Below are 10 sheets that contain tantalum. Their layer spacing, energy above the bulk, work function and mean nearest-neighbour distance come from PBE+D3(BJ) calculations carried out in the unnamed code.

| crystal | form | layer spacing (Å) | energy above the bulk (J/m²) | work function (eV) | mean nearest-neighbour distance (Å) |
|---|---|---|---|---|---|
| TaGaTe4 | 3 layers | 6.3657 | 0.536 | 4.88 | 2.7460 |
| Ta3VSe8 | 2 layers | 6.3072 | 0.562 | 4.85 | 2.5212 |
| TaSeS | 3 layers | 6.1913 | 0.563 | 4.89 | 2.5026 |
| ZrHfTaSe6 | 2 layers | 6.0895 | 0.527 | 4.96 | 2.6303 |
| Ta2NiS5 | 2 layers | 6.0304 | 0.485 | 5.49 | 2.3408 |
| TaS2 | 5 layers | 6.0236 | 0.552 | 5.95 | 2.4676 |
| TaSnSe4 | 4 layers | 5.9318 | 0.482 | 5.29 | 2.6144 |
| TaSn2SeS5 | 2 layers | 5.8493 | 0.357 | 5.76 | 2.4938 |
| Zr2HfTaS8 | 2 layers | 5.7635 | 0.474 | 5.30 | 2.4979 |
| TaSnS4 | 2 layers | 5.6625 | 0.429 | 5.58 | 2.4831 |

Crystals with a higher energy above the bulk mostly have a larger layer spacing as well. For TaSeS and TaGaTe4, the energy above the bulk is 0.563 J/m² and 0.536 J/m², and the layer spacing is 6.1913 Å and 6.3657 Å. Here the crystal with the higher energy above the bulk has the smaller layer spacing, against the tendency. TaS2 and ZrHfTaSe6 also do not follow the rule. Judged by energy above the bulk, TaS2 ranks above ZrHfTaSe6 (0.552 J/m² against 0.527 J/m²), whereas its layer spacing is smaller than that of ZrHfTaSe6, at 6.0236 Å compared with 6.0895 Å. The 3 crystals that contain tin have a mean energy above the bulk of 0.423 J/m², the others one of 0.528 J/m². Among these crystals, TaSn2SeS5 has the lowest energy above the bulk, 0.357 J/m², while that of TaSeS is highest, 0.563 J/m².